Crystals with the bcc structure compared by density and volume per atom

The table lists the density and volume per atom of 6 crystals with the bcc structure, calculated with PBE+SOC in the unnamed plane-wave code.

| crystal | density (g/cm³) | volume per atom (Å³) |
|---|---|---|
| In | 6.9 | 27.7 |
| Na | 1.0 | 37.0 |
| Rb | 1.6 | 88.0 |
| Lu | 9.9 | 29.3 |
| Os | 21.3 | 14.8 |
| La | 6.1 | 37.7 |

Crystals with a higher density mostly have a smaller volume per atom. Rb breaks the pattern relative to Na. Its density is higher (1.6 g/cm³ against 1.0 g/cm³), and still its volume per atom is larger (88.0 Å³ against 37.0 Å³). The mean atomic mass explains the result. For Rb it is 85 u, for Na only 23 u. This difference more than makes up for the larger volume per atom of Rb, so Rb has the higher density. The density peaks at 21.3 g/cm³ for Os and bottoms out at 1.0 g/cm³ for Na.